I calculated the Drude plasma energy, lattice parameter c and volume per atom of 8 crystals of space group P4/nmm that contain antimony with PBEsol in the unnamed code, and the table below lists the results.

| crystal | Drude plasma energy (eV) | c (Å) | volume per atom (Å³) |
|---|---|---|---|
| NaZnSb | 1.8 | 7.4011 | 23.82 |
| ZrGeSb | 4.4 | 8.5973 | 20.57 |
| ZnInSb | 5.8 | 9.1158 | 24.02 |
| LiZnSb | 1.6 | 6.7043 | 20.10 |
| NbGeSb | 2.2 | 8.1939 | 18.67 |
| TaSiSb | 2.6 | 8.1156 | 17.88 |
| TiGeSb | 4.0 | 8.1455 | 18.33 |
| ScHfSb | 3.5 | 7.7336 | 22.13 |

There is a tendency for the Drude plasma energy to be higher in crystals whose lattice parameter c is larger, but it does not hold for every pair. NbGeSb does not fit this: its lattice parameter c is larger than that of ScHfSb (8.1939 Å against 7.7336 Å), yet its Drude plasma energy is lower (2.2 eV against 3.5 eV). The highest Drude plasma energy here belongs to ZnInSb, at 5.8 eV. At the other end is LiZnSb, with 1.6 eV. NbGeSb and TiGeSb have nearly the same lattice parameter c (8.1939 Å and 8.1455 Å), but clearly different values of Drude plasma energy: 2.2 eV and 4.0 eV.